### Mean nearest-neighbour distances in crystals that contain carbon

This table reports calculated mean nearest-neighbour distances for 13 crystals that contain carbon. The calculations used PBEsol in GPAW 26.7.0. The mean atomic mass requires no calculation, since it is fixed by the chemical formula.

```
crystal            mean atomic mass (u)  mean nearest-neighbour distance (Å)
LiCdC12 (P6/mmm)                     19                                 1.66
Na2Mg2TeC (Pmm2)                     39                                 2.50
Si4GeSn2C5 (Pm)                      40                                 1.99
YNbC2 (R-3m)                         51                                 2.30
CdGeCS (Pmm2)                        57                                 2.12
Y3C2Br (P-3m1)                       62                                 2.54
Ca2Ag2TeC (P-6m2)                    73                                 2.66
Cs4CuRhC4 (P-3m1)                    75                                 2.21
ZrHfWC3 (P3m1)                       82                                 2.24
Hf4TiC5 (Immm)                       82                                 2.26
Ta4Nb2AsPC4 (Cm)                     89                                 2.20
TaC (P6_3/mmc)                       96                                 2.13
Hf3Al2W3C4 (P3m1)                    99                                 2.27
```

The smallest mean nearest-neighbour distance in the table is that of LiCdC12 (1.66 Å), and the largest mean nearest-neighbour distance is that of Ca2Ag2TeC (2.66 Å). No clear relation between mean atomic mass and mean nearest-neighbour distance is apparent in this table.